**Volume per atom, density and maximum atomic spin moment of crystals of space group F-43m**

For 9 crystals of space group F-43m, the table gives the volume per atom, density and maximum atomic spin moment. The calculations used PBEsol as implemented in VASP.

```
crystal     volume per atom (Å³)  density (g/cm³)  max. spin moment of an atom (μB)
LaGdPd4                   18.837            10.61                               6.8
BaMnWSnO6                 13.066             7.51                               4.1
MnFe4CoO8                  9.411             5.86                               4.0
AlFe4GeO8                 10.208             5.24                               3.7
BaCoWSnO6                 12.610             7.83                               2.6
BaSrPrSbO6                15.387             6.30                               1.8
ScHfFe4                   13.452             9.19                               1.7
CoNi2Mo                   11.472             9.85                               0.2
AlMo4S8                   17.352             4.91                               0.1
```

The volume per atom and the density show no clear relation in this table. The density follows from the mean atomic mass and the volume per atom. Dividing the mass in u by the volume in Å³ and multiplying by 1.6605 gives the density in g/cm³. Of all entries, LaGdPd4 has the largest volume per atom (18.837 Å³). MnFe4CoO8 has the smallest (9.411 Å³). Averaged over the 3 crystals that contain iron, the volume per atom is 11.024 Å³. The other crystals average 14.787 Å³.